Calculated values of maximum shift of a host atom, outward shift of the neighbours and defect formation energy are given below for 16 germanium vacancies in crystals that contain germanium. All calculations were performed with PET-MAD-S 1.6 in UPET 0.3.1.

```
crystal   crystal structure                                                           defect  max. shift of a host atom (Å)  mean outward shift of neighbours (Å)  defect formation energy (eV)
Si2Ge3Sn               P3m1                      Ge vacancy (next to 4 Si), cell of 23 atoms                           2.02                                  -0.6                           2.9
Ge2Sn                 P-3m1             Ge vacancy (next to 3 Ge and 1 Sn), cell of 23 atoms                           2.03                                  -0.5                           0.5
GeSn                   P3m1             Ge vacancy (next to 3 Ge and 1 Sn), cell of 31 atoms                           2.07                                  -0.5                           1.0
Si4Ge3C               P-43m                                     Ge vacancy, cell of 31 atoms                           0.43                                  -0.4                           2.5
Si3Ge4Sn         I2_12_12_1             Ge vacancy (next to 2 Si and 2 Sn), cell of 31 atoms                           0.81                                  -0.4                           2.2
Si5Ge                 I-4m2                                     Ge vacancy, cell of 29 atoms                           0.43                                  -0.4                           3.8
SiGe5                  Imm2             Ge vacancy (next to 2 Ge and 2 Si), cell of 29 atoms                           0.40                                  -0.3                           3.1
SiGe2Pb               P-4m2                                     Ge vacancy, cell of 31 atoms                           0.57                                  -0.3                           1.2
Ge7Sn                  P3m1                       Ge vacancy (site 7 of 7), cell of 31 atoms                           0.40                                  -0.3                           2.5
GeSnSe4                   –                              Ge vacancy, sheet, cell of 35 atoms                           2.30                                  -0.3                           1.7
Si2Ge                  P3m1                      Ge vacancy (next to 4 Ge), cell of 47 atoms                           0.32                                  -0.3                           2.7
Si3Ge5                   Cm                       Ge vacancy (site 2 of 5), cell of 31 atoms                           0.32                                  -0.3                           3.0
Si5Ge3                  R3m                       Ge vacancy (site 3 of 3), cell of 31 atoms                           0.25                                  -0.2                           3.9
TiWSiGe                Pmm2  Ge vacancy (next to 2 Ge, 4 Si, 4 Ti and 2 W), cell of 31 atoms                           0.75                                  -0.1                           1.8
WSiGe                  Amm2        Ge vacancy (next to 2 Ge, 3 Si and 5 W), cell of 23 atoms                           0.26                                  -0.1                           1.2
Ti2SiGe                Pmmm                                     Ge vacancy, cell of 31 atoms                           0.10                                   0.0                           1.7
```

The largest maximum shift of a host atom in the table is found for the Ge vacancy in GeSnSe4 (2.30 Å), the smallest for the Ge vacancy in Ti2SiGe (0.10 Å). In general, the maximum shift of a host atom is smaller where the outward shift of the neighbours is larger. Not all crystals follow this pattern. For the Ge vacancy in TiWSiGe, the outward shift of the neighbours is -0.1 Å and thus larger than the -0.3 Å of the Ge vacancy in Si2Ge, while the maximum shift of a host atom of the Ge vacancy in TiWSiGe (0.75 Å) is larger than that of the Ge vacancy in Si2Ge (0.32 Å). Defect energies are given for neutral defects, with atoms exchanged with the pure elements.